### Calculated band gap and ionisation energy of sheets that contain tin

Below are band gap and ionisation energy of 9 sheets that contain tin, all computed with HSE06@PBE in GPAW. The geometries come from an earlier relaxation with rev-vdW-DF2.

| crystal | form | band gap (eV) | ionisation energy (eV) |
|---|---|---|---|
| SnSb2Te4 | parallel, Te over Sb | 0.641 | 4.7 |
| GeSn3O4 | single layer | 3.760 | 6.1 |
| MgSnO2 | single layer | 2.794 | 5.8 |
| SnAsSe3 | single layer | 0.995 | 5.5 |
| SnO | 3 layers | 2.631 | 5.7 |
| CdSnCl4 | 2 layers | 3.848 | 7.4 |
| HfSnO3 | 2 layers | 3.454 | 5.6 |
| CdSnP2S6 | 3 layers | 2.250 | 6.0 |
| GeSnTe2 | single layer | 1.060 | 4.6 |

The highest ionisation energy belongs to CdSnCl4 (7.4 eV), the lowest to GeSnTe2 (4.6 eV). The band gap is mostly larger where the ionisation energy is higher. Compare CdSnP2S6 with HfSnO3. With 6.0 eV, CdSnP2S6 has the higher ionisation energy (against 5.6 eV), yet its band gap of 2.250 eV is smaller than the 3.454 eV of HfSnO3. SnAsSe3 and HfSnO3 have nearly the same ionisation energy (5.5 eV and 5.6 eV) but clearly different band gaps (0.995 eV and 3.454 eV).